The table below lists the minimum direct gaps of 14 crystals of four elements, calculated with TPSS in VASP 6.6.1. With PBEsol, the crystal structures had been relaxed prior to the calculations reported here. Unlike the other columns, the mean atomic mass follows from the formula alone and was not calculated.

| crystal | minimum direct gap (eV) | mean atomic mass (u) |
|---|---|---|
| Zn4HgSe2S3 (Cm) | 0.4 | 72 |
| BaNi2Sb2O8 (R-3) | 0.5 | 48 |
| MgCd5Te3Se3 (P3m1) | 0.6 | 101 |
| SrMnSbF (P4/nmm) | 0.7 | 71 |
| K2VAgSe4 (Fddd) | 1.2 | 69 |
| Ba2InSbSe5 (Cmc2_1) | 1.4 | 101 |
| Li2NbVO6 (R-3) | 1.5 | 25 |
| MgZn3Se2S2 (P3m1) | 1.8 | 55 |
| Ba3Ta4Pb3S16 (C2/m) | 2.0 | 87 |
| LaTaPb2O6 (C2/m) | 2.0 | 83 |
| MgZn3SeS3 (Cm) | 2.2 | 49 |
| KLiTa2O6 (Cmmm) | 2.5 | 50 |
| ZrHfPb2O6 (I4mm) | 2.7 | 78 |
| MgSn2PbO6 (P4/mmm) | 3.0 | 56 |

The minimum direct gap and the mean atomic mass show no clear relation in this table. Averaged over the 4 crystals that contain lead, the minimum direct gap is 2.4 eV, compared with 1.3 eV for the rest.